# Computed minimum direct gaps of crystals that contain sulfur

We calculated the minimum direct gaps of 18 crystals that contain sulfur with SCAN, using VASP, and the results are collected in the table. For the structures themselves we relied on a previous relaxation with PBEsol. The mean atomic mass is not a calculated result. It follows directly from the formula.

| crystal | minimum direct gap (eV) | mean atomic mass (u) |
|---|---|---|
| LiZnPS4 (I-4) | 3.464 | 33 |
| Mg2CrSO8 (Amm2) | 2.821 | 22 |
| BaNa4S2Br2 (P4/mmm) | 2.703 | 50 |
| LaSO (Cmce) | 2.412 | 62 |
| Ba2TeS (R-3m) | 2.167 | 109 |
| Zn2SeS (R3m) | 2.020 | 60 |
| Cd5PbS6 (P3m1) | 1.600 | 80 |
| Zn2Cd3Se2S3 (R3m) | 1.582 | 72 |
| BiS2 (C2/m) | 1.471 | 91 |
| CdPbS2 (R-3m) | 1.466 | 96 |
| ZrS2 (Pca2_1) | 1.456 | 52 |
| NaNbSO2 (P4/mmm) | 1.228 | 36 |
| CdPb2Se2S (Immm) | 1.179 | 119 |
| Zn4S3O (Cm) | 1.164 | 47 |
| Tl2S3N2O3 (Pm) | 1.145 | 58 |
| RbLaHf2S6 (P4/mmm) | 1.124 | 77 |
| CuSbS2O8 (Pm) | 0.376 | 31 |
| Cu2ZnSnS4 (Pmn2_1) | 0.336 | 55 |

The largest minimum direct gap in the table belongs to LiZnPS4, at 3.464 eV, and the smallest to Cu2ZnSnS4, at 0.336 eV. In this set, the minimum direct gap does not follow the mean atomic mass in any recognisable way.